Crystals of space group Pmm2 that contain tin: minimum optical phonon frequency, density and mean nearest-neighbour distance

Below are the minimum optical phonon frequency, density and mean nearest-neighbour distance of 8 crystals of space group Pmm2 that contain tin. The values are results of PET-MAD-S 1.6 calculations carried out with UPET. The column of mean atomic mass is derived from the formula of each crystal rather than calculated.

| crystal | min. optical phonon at Γ (cm⁻¹) | density (g/cm³) | mean nearest-neighbour distance (Å) | mean atomic mass (u) |
|---|---|---|---|---|
| Si3GeSnC3 | 104.90 | 4.79 | 2.011 | 38.95 |
| SiGe2Sn | 76.57 | 4.84 | 2.494 | 73.01 |
| SiGeSn2 | 65.83 | 5.02 | 2.558 | 84.53 |
| CdAg5Sn2 | 47.95 | 9.50 | 2.961 | 111.15 |
| GaAg6Sn | 59.55 | 9.67 | 2.886 | 104.46 |
| ZnAg6Sn | 63.09 | 9.75 | 2.867 | 103.91 |
| Cu6SnPb | 70.58 | 10.01 | 2.594 | 88.40 |
| Ag6SnBi | 45.22 | 10.26 | 2.949 | 121.86 |

There is a tendency for the mean atomic mass to be lower in crystals whose minimum optical phonon frequency is higher. The trend is broken by Cu6SnPb and SiGeSn2. With 70.58 cm⁻¹, Cu6SnPb has a higher minimum optical phonon frequency than SiGeSn2 with 65.83 cm⁻¹, but the mean atomic mass of Cu6SnPb (88.40 u) is higher than that of SiGeSn2 (84.53 u). Of the crystals in the table, 4 contain silver. Their mean minimum optical phonon frequency is 53.95 cm⁻¹, while that of the others is 79.47 cm⁻¹. The minimum optical phonon frequency ranges from 45.22 cm⁻¹ for Ag6SnBi to 104.90 cm⁻¹ for Si3GeSnC3.